Crystals of space group Cm: calculated net spin moment per atom and band gap on the k-point mesh

For 14 crystals of space group Cm, the net spin moment per atom and band gap on the k-point mesh were calculated with r2SCAN using VASP 6.6.1, and the results are collected in the table below. The crystal structures were relaxed beforehand with PBE+U. Zero stands for any gap under 0.1 eV.

```
crystal       net moment per atom (μB)  gap on the k-point mesh (eV)
MnZn3InO6                          0.0                          0.10
Ti3TlNiO8                          0.0                          0.14
RbFeSn3O8                          0.0                          1.55
Ba3SrMn4F16                        0.0                          2.95
LiNi2Rh3O8                         0.0                          0.00
V3Fe2NiO8                          0.0                          0.00
Mn5FeO8                            0.1                          0.49
Mg3Cr8NiO16                        0.1                          1.47
Cs6MnFeO5                          0.1                          0.80
Ca2MnGeO5                          0.2                          1.57
RbCr3P5O19                         0.2                          0.00
Cs4CrSbO5                          0.3                          1.09
Li4Mn5Sn3O16                       0.7                          0.14
Li4Mn5Sb3O16                       0.8                          0.00
```

Averaged over the 3 crystals that contain lithium, the band gap on the k-point mesh is 0.05 eV. The remaining crystals average 0.92 eV. In this table, the net spin moment per atom and the band gap on the k-point mesh show no clear relationship.